## Tabulated volume per atom and band gap for crystals that contain titanium

In the table that follows, 12 crystals that contain titanium are listed together with their volume per atom and band gap, as calculated with SCAN in GPAW 26.7.0.

```
crystal,volume per atom (Å³),band gap (eV)
TiO2 (fluorite),9.2,1.564
SrTiO3 (P4mm),12.0,2.314
TiN (zinc blende),12.0,0.000
BaTiO3 (Amm2),13.1,2.663
TiC (zinc blende),13.1,0.684
PbTiO3 (P4mm),13.1,2.149
TiRh (CsCl type),14.7,0.000
TiTaRu2 (Heusler),14.9,0.000
TiAlAgIr (F-43m),14.9,0.000
RbTiCuN2 (P-4m2),16.6,1.014
TiIrAs (half-Heusler),16.7,0.897
TiSiO4 (F-43m),20.6,4.637
```

At one end of the range lies TiSiO4, with a volume per atom of 20.6 Å³, and at the other end lies TiO2, with a volume per atom of 9.2 Å³. Within this set of crystals, the volume per atom shows no evident dependence on the band gap.